Change in volume per atom and distance to the site's neighbours of point defects in crystals that contain phosphorus

For 10 point defects in crystals that contain phosphorus, the change in volume per atom and distance to the site's neighbours were calculated with rSCAN in VASP. The results are listed in the table below.

| crystal | crystal structure | defect | change in volume (%) | mean distance to neighbours (Å) |
|---|---|---|---|---|
| Ga4InAs3P2 | R3m | 16.7% Bi | 3.800 | 2.70 |
| MoP | WC type | 25% Se, −0.8% biaxial strain in the (0001) plane | 1.856 | 2.50 |
| GaInSbP | P3m1 | 25% Si | -0.655 | 2.48 |
| In4Sb3P | P-43m | 25% Zn | -6.205 | 2.60 |
| AlGaPN | R3m | 25% Mg | -0.438 | 1.96 |
| Mg3P2 | Ia-3 | As-doped, cell of 40 atoms | 0.546 | 2.63 |
| AlTlAsP | P3m1 | 25% Sn | 2.237 | 2.82 |
| Al4SbAs2P | Pmm2 | Se-doped, cell of 32 atoms | 0.588 | 2.56 |
| ZnSnAsP | Pmm2 | Cd-doped, cell of 32 atoms | 1.526 | 2.57 |
| InP | rock salt | 25% Fe | -3.493 | 2.73 |

The distance to the site's neighbours is largest for AlTlAsP with 25% Sn (2.82 Å) and smallest for AlGaPN with 25% Mg (1.96 Å). The table shows no clear relation between distance to the site's neighbours and change in volume per atom. Although the distance to the site's neighbours of Ga4InAs3P2 with 16.7% Bi (2.70 Å) is close to that of InP with 25% Fe (2.73 Å), the change in volume per atom of Ga4InAs3P2 with 16.7% Bi is 3.800 %, clearly different from the -3.493 % of InP with 25% Fe.